The refractive index, Young's modulus and bulk modulus of crystals that contain oxygen

Calculations with PBE in VASP 6.6.1 gave the refractive index, Young's modulus and bulk modulus of 11 crystals that contain oxygen. These values are collected in the table. These calculations do not tell whether each crystal can be made. Some of them are only hypothetical.

| crystal | structure | long-wavelength refractive index | Young's modulus (GPa) | bulk modulus (GPa) |
|---|---|---|---|---|
| CsLiCrO4 | F-43m | 1.64 | 34 | 34.3 |
| TiO2 | P6_222 | 1.91 | 40 | 76.8 |
| NaLiN2O6 | R-3 | 1.55 | 44 | 32.1 |
| Ba4SeO3 | Pm-3m | 2.17 | 76 | 51.8 |
| Sc2GaInO6 | P-3m1 | 2.19 | 113 | 153.3 |
| Li3Al2GaO6 | P31m | 1.81 | 119 | 84.8 |
| TiSnO4 | I-4m2 | 2.32 | 126 | 166.2 |
| AlIn2BO6 | R32 | 1.98 | 138 | 136.0 |
| TiSi2GeN4O2 | P1 | 2.06 | 148 | 100.7 |
| HfSi2SnO8 | I-4m2 | 2.00 | 244 | 198.3 |
| ZrGeO4 | P2_1/c | 2.25 | 254 | 194.7 |

In refractive index, TiSnO4 leads the table with 2.32. NaLiN2O6 comes last with 1.55. In most pairs of crystals, the one with the higher bulk modulus also has the higher refractive index. Check AlIn2BO6 and Ba4SeO3 for yourself. AlIn2BO6 has the higher bulk modulus (136.0 GPa, against 51.8 GPa for Ba4SeO3), yet its refractive index (1.98) is lower than that of Ba4SeO3 (2.17). Another counterexample is HfSi2SnO8 compared with Sc2GaInO6. HfSi2SnO8 has the higher bulk modulus (198.3 GPa vs. 153.3 GPa). Its refractive index is lower (2.00 vs. 2.19). 3 crystals in the table contain lithium. Their mean refractive index is 1.67. The others average 2.11.